Data on density and mean nearest-neighbour distance for crystals that contain nitrogen

This table contains calculated density and mean nearest-neighbour distance for 15 crystals that contain nitrogen. Method: CHGNet 0.3.0. Program: the chgnet package. Mean atomic mass: obtained from the formula, not computed.

```
crystal	density (g/cm³)	mean nearest-neighbour distance (Å)	mean atomic mass (u)
Si3N4 (I-43d)	3.413	1.7565	20.04
Al7GaN8 (Cm)	3.579	1.9048	23.17
B5As2P2N (R3m)	4.037	1.8729	27.98
AlN (rock salt)	4.053	2.0325	20.49
Al3InAs3N (Cm)	4.236	2.2009	54.32
Ga4P3N (P-43m)	4.374	2.1673	48.23
GaAlN2 (Cm)	4.644	1.9184	31.18
Ga2PN (P-4m2)	4.782	2.1205	46.11
Sc2AlIn3N6 (P1)	5.153	2.0374	45.45
CsLaNF (R3m)	5.506	2.6753	76.21
ZrN (rock salt)	7.112	2.3074	52.62
Hf3Si3N8 (R3)	7.240	1.8117	52.27
TaNb7N8 (Pmm2)	9.024	2.2100	58.96
Hf2TiN3 (Immm)	11.182	2.2174	74.48
Ta4CN3 (R-3m)	14.681	2.1866	97.23
```

A higher density mostly goes with a higher mean atomic mass in this set. Against the trend, Sc2AlIn3N6, although its density (5.153 g/cm³) is higher than that of Al3InAs3N (4.236 g/cm³), has a mean atomic mass of 45.45 u, which is lower than the 54.32 u of Al3InAs3N. That Al3InAs3N is less dense than Sc2AlIn3N6 despite heavier atoms is due to the volume per atom, which is 21.29 Å³ in Al3InAs3N and 14.64 Å³ in Sc2AlIn3N6. Density: 7.240 g/cm³ (Hf3Si3N8) against 5.506 g/cm³ (CsLaNF). Mean atomic mass: 52.27 u (Hf3Si3N8) against 76.21 u (CsLaNF). Here too the density of Hf3Si3N8 is higher and its mean atomic mass is lower, contrary to the tendency. Density is mean atomic mass over volume per atom. CsLaNF has the heavier atoms, but they take up more room (22.98 Å³ against 11.99 Å³ for Hf3Si3N8), so CsLaNF is less dense. Si3N4 has the lowest density in the table, at 3.413 g/cm³. The highest density, 14.681 g/cm³, is found for Ta4CN3.